**Calculated outward shift of the neighbours, density of states near the Fermi level, defect formation energy and maximum shift of a host atom of platinum vacancies**

I calculated the outward shift of the neighbours, density of states near the Fermi level, defect formation energy and maximum shift of a host atom of 7 platinum vacancies with r2SCAN, using VASP, and collected the results in the table below.

| crystal | crystal structure | defect | mean outward shift of neighbours (Å) | DOS within 0.4 eV of the Fermi level (states/eV per atom) | defect formation energy (eV) | max. shift of a host atom (Å) |
|---|---|---|---|---|---|---|
| AuPt | R-3m | Pt vacancy, cell of 31 atoms | -0.04 | 0.6 | 1.28 | 0.10 |
| YInPt | P-62m | Pt vacancy (next to 6 In and 3 Y), cell of 26 atoms | -0.08 | 0.5 | 1.98 | 0.32 |
| Cu2Pt | I4/mmm | Pt vacancy, cell of 26 atoms | -0.07 | 0.4 | 1.59 | 0.29 |
| TiPt3Si4 | Pm | Pt vacancy (site 1 of 3), cell of 31 atoms | -0.09 | 0.4 | 2.02 | 0.25 |
| Al2Pt | antifluorite | Pt vacancy, cell of 23 atoms | 0.06 | 0.4 | 4.10 | 0.06 |
| Cu5Pt | Cmmm | Pt vacancy, cell of 35 atoms | -0.06 | 0.3 | 1.83 | 0.07 |
| BaPtSi3 | I4mm | Pt vacancy, cell of 24 atoms | 0.23 | 0.3 | 3.38 | 0.38 |

I find the largest maximum shift of a host atom for the Pt vacancy in BaPtSi3 (0.38 Å) and the smallest maximum shift of a host atom for the Pt vacancy in Al2Pt (0.06 Å). The maximum shift of a host atom and the outward shift of the neighbours do not follow each other in any clear way here.

All defects I list are neutral. Their energies assume that atoms are exchanged with the pure elements.